All 11 sheets that contain bromine in the table were calculated in Quantum ESPRESSO with PBE, and the electron affinity and ionisation energy given are the resulting values.

| crystal | electron affinity (eV) | ionisation energy (eV) |
|---|---|---|
| SrCdBr4 | 4.185 | 7.3 |
| SrCaCd2Br8 | 4.162 | 7.4 |
| MnCu2Br6 | 5.925 | 6.0 |
| Sr3CaCd4Br16 | 4.175 | 7.4 |
| CdHgBr4 | 4.907 | 7.1 |
| Re3Te2Se2Br | 4.995 | 5.9 |
| PbBr2 | 4.269 | 7.0 |
| Cu2ReBr6 | 5.099 | 5.6 |
| SrCa3Cd4Br16 | 4.136 | 7.4 |
| CrBr3 | 4.776 | 6.3 |
| CuTe2Br | 4.273 | 5.1 |

On the whole, crystals with a larger electron affinity have a lower ionisation energy, though the trend is not strict. This does not hold for MnCu2Br6 and CuTe2Br. The electron affinity of MnCu2Br6 is larger (5.925 eV against 4.273 eV), but its ionisation energy of 6.0 eV is higher than the 5.1 eV of CuTe2Br. Of all the entries, MnCu2Br6 comes out with the largest electron affinity (5.925 eV) and SrCa3Cd4Br16 with the smallest electron affinity (4.136 eV). Averaged over the 4 entries that contain strontium, the electron affinity comes to 4.165 eV, against 4.892 eV for the remaining crystals. The electron affinity of PbBr2 and of CuTe2Br is nearly identical, at 4.269 eV and 4.273 eV, yet the ionisation energy is 7.0 eV for PbBr2 and 5.1 eV for CuTe2Br.